## Computed elastic constant C11, shear modulus, band gap and elastic constant C12 in crystals that contain gallium

Here you find 6 crystals that contain gallium with their elastic constant C11, shear modulus, band gap and elastic constant C12, all calculated with PBE+D3 using CP2K 2026.2.

| crystal | C11 (GPa) | shear modulus (GPa) | band gap (eV) | C12 (GPa) |
|---|---|---|---|---|
| GaAgTe2 (I-42d) | 62 | 16 | 0.25 | 39.03 |
| GaInS3 (R3c) | 126 | 18 | 0.19 | 79.06 |
| GaInS2 (P6_3mc) | 88 | 22 | 0.81 | 25.97 |
| Ga3In2As4P (R3m) | 111 | 34 | 0.00 | 38.06 |
| GaH3 (Fd-3m) | 65 | 29 | 0.27 | 16.85 |
| AlGa2As2P (I-4m2) | 138 | 44 | 1.16 | 24.02 |

I see a tendency for elastic constant C12 and band gap to move in opposite directions, with some exceptions. Compare GaAgTe2 with Ga3In2As4P: with elastic constant C12 values of 39.03 GPa and 38.06 GPa, the elastic constant C12 of GaAgTe2 is higher. Its band gap, however, is larger, at 0.25 eV against 0.00 eV. The largest band gap in the table belongs to AlGa2As2P (1.16 eV), the smallest to Ga3In2As4P (0.00 eV).